# Computed maximum zone-centre phonon frequency without LO shift and elastic constant C12 across crystals of space group P-3m1 that contain sulfur

For this screening we calculated the maximum zone-centre phonon frequency without LO shift and elastic constant C12 of 8 crystals of space group P-3m1 that contain sulfur using PBE as implemented in VASP, and the results are collected in the table.

```
crystal    max. phonon at Γ, no LO shift (cm⁻¹)  C12 (GPa)
Nb4CS2N                                  635.66      153.8
MgZn2Se2S                                275.72       51.2
CdSn2S3                                  229.42       45.9
Hf2P2S                                   334.79       42.1
MgCd2Se2S                                273.54       41.1
MgSn2Se2S                                244.32       35.1
MgPb2Se2S                                246.51       34.8
K2BaS2                                   195.14       18.8
```

At the top of the range, the maximum zone-centre phonon frequency without LO shift of Nb4CS2N is highest, at 635.66 cm⁻¹. At the bottom sits K2BaS2, with 195.14 cm⁻¹. As a rule, though not without exceptions, a crystal with a higher maximum zone-centre phonon frequency without LO shift in this table also has a higher elastic constant C12. Not every crystal fits, though. MgCd2Se2S has a maximum zone-centre phonon frequency without LO shift of 273.54 cm⁻¹ against 229.42 cm⁻¹ for CdSn2S3, but its elastic constant C12, at 41.1 GPa, is lower than the 45.9 GPa of CdSn2S3.